The transverse speed of sound, shear modulus and elastic constant C11 given below were computed for 10 crystals that contain oxygen at the MACE-MPA-0 level, with MACE used for all runs.

| crystal | transverse speed of sound (km/s) | shear modulus (GPa) | C11 (GPa) |
|---|---|---|---|
| Al4CoCuO8 (F-43m) | 4.219 | 77.0 | 238.4 |
| AlGa3O6 (R3) | 4.188 | 100.4 | 381.3 |
| Sc2AlRuO6 (R-3) | 3.677 | 65.7 | 288.0 |
| Ba2Zr3PbO9 (P4/mmm) | 3.490 | 79.5 | 287.3 |
| TiBiO3 (cubic perovskite) | 2.801 | 63.7 | 280.3 |
| Lu4Y2O9 (R3) | 2.458 | 52.2 | 269.9 |
| InSb2BrO4 (P4/mmm) | 2.317 | 34.9 | 173.0 |
| HfGeO4 (F-43m) | 2.235 | 17.0 | 107.0 |
| In2CO (P-6m2) | 2.135 | 31.1 | 130.2 |
| HfCdO3 (R32) | 2.080 | 36.0 | 198.2 |

The highest elastic constant C11 in the table is found for AlGa3O6 (381.3 GPa), and the lowest elastic constant C11 for HfGeO4 (107.0 GPa). Where a crystal has a higher elastic constant C11 than another, its shear modulus is in most cases higher as well. A counterexample is given by TiBiO3 and Al4CoCuO8. Although TiBiO3 has the higher elastic constant C11 (280.3 GPa against 238.4 GPa), a lower shear modulus is obtained for it (63.7 GPa against 77.0 GPa).